### Crystals of three elements compared by band gaps

Below are band gaps of 14 crystals of three elements. None of the values is measured. They were computed in GPAW 26.7.0 with HSE06@PBE. These calculations start from structures relaxed with r2SCAN. Unlike the other columns, the mean atomic mass is taken from the formula.

| crystal | structure | mean atomic mass (u) | band gap (eV) |
|---|---|---|---|
| KAlF4 | I-4m2 | 23.7 | 8.93 |
| Si3GeO8 | P3 | 23.7 | 6.72 |
| ZrGeO4 | I4_1/a | 38.0 | 5.99 |
| ZrSiO4 | P4/nbm | 30.6 | 5.48 |
| Al7BN8 | P3m1 | 19.5 | 5.25 |
| CsAgCl2 | P-3m1 | 77.9 | 4.12 |
| MgZnO2 | Pmc2_1 | 30.4 | 3.89 |
| Be4SeS3 | P-43m | 26.4 | 3.59 |
| LuAgO2 | R-3m | 78.7 | 3.51 |
| TaClO2 | P4/mmm | 62.1 | 2.99 |
| NaAgS | I4/mmm | 54.3 | 2.86 |
| Ga2CdSe4 | I-4 | 81.1 | 2.26 |
| NaPt2S3 | R-3m | 84.9 | 1.87 |
| Cd4Te3Se | Pmm2 | 113.9 | 1.18 |

The band gap spans from 1.18 eV for Cd4Te3Se to 8.93 eV for KAlF4. Sorting by band gap roughly reverses the order by mean atomic mass. The crystals with a larger band gap mostly show a lower mean atomic mass.

Not every pair fits. For ZrGeO4, the band gap is 5.99 eV, larger than the 3.59 eV of Be4SeS3. Its mean atomic mass of 38.0 u is higher than the 26.4 u of Be4SeS3. Of the crystals listed, 3 contain selenium. On average, their band gap is 2.34 eV. For the others it is 4.69 eV.